For each of 10 point defects in crystals that contain indium, the table shows the maximum atomic spin moment and maximum gap near the Fermi level. These figures were computed with PBE+D3, using SIESTA 5.4.2. Before these calculations, the structures had been relaxed with PBEsol.

<table>
<tr><th>crystal</th><th>crystal structure</th><th>defect</th><th>max. spin moment of an atom (μB)</th><th>max. gap near the Fermi level (eV)</th></tr>
<tr><td>Al3Ga2InP6</td><td>Cm</td><td>Al vacancy (site 3 of 3), cell of 35 atoms</td><td>0.323</td><td>0.51</td></tr>
<tr><td>InBiC3N6</td><td>R3c</td><td>Sn-doped, cell of 44 atoms</td><td>0.266</td><td>1.32</td></tr>
<tr><td>In2O3</td><td>R-3c</td><td>In vacancy, cell of 29 atoms</td><td>0.559</td><td>0.96</td></tr>
<tr><td>Al2Ga3InN6</td><td>Cm</td><td>Al vacancy (site 1 of 2), cell of 35 atoms</td><td>0.642</td><td>1.31</td></tr>
<tr><td>AlGa2InO6</td><td>R3</td><td>Cd-doped, cell of 40 atoms</td><td>0.100</td><td>2.31</td></tr>
<tr><td>AlGaIn2O6</td><td>R3</td><td>In vacancy (site 1 of 2), cell of 39 atoms</td><td>0.448</td><td>2.12</td></tr>
<tr><td>Cs2LiInCl4</td><td>P4mm</td><td>Te-doped, cell of 32 atoms</td><td>0.782</td><td>2.39</td></tr>
<tr><td>Al2GaInN4</td><td>Pmm2</td><td>Ga vacancy, cell of 31 atoms</td><td>0.655</td><td>1.06</td></tr>
<tr><td>InGaZnO4</td><td>R3m</td><td>Zn vacancy, cell of 27 atoms</td><td>0.480</td><td>1.46</td></tr>
<tr><td>ZnIn4CdO8</td><td>F-43m</td><td>In vacancy, cell of 27 atoms</td><td>0.502</td><td>0.92</td></tr>
</table>

Among these crystals, Te-doped Cs2LiInCl4 has the largest maximum gap near the Fermi level (2.39 eV) and the Al vacancy in Al3Ga2InP6 the smallest maximum gap near the Fermi level (0.51 eV). The maximum atomic spin moment and the maximum gap near the Fermi level show no clear relation in this table.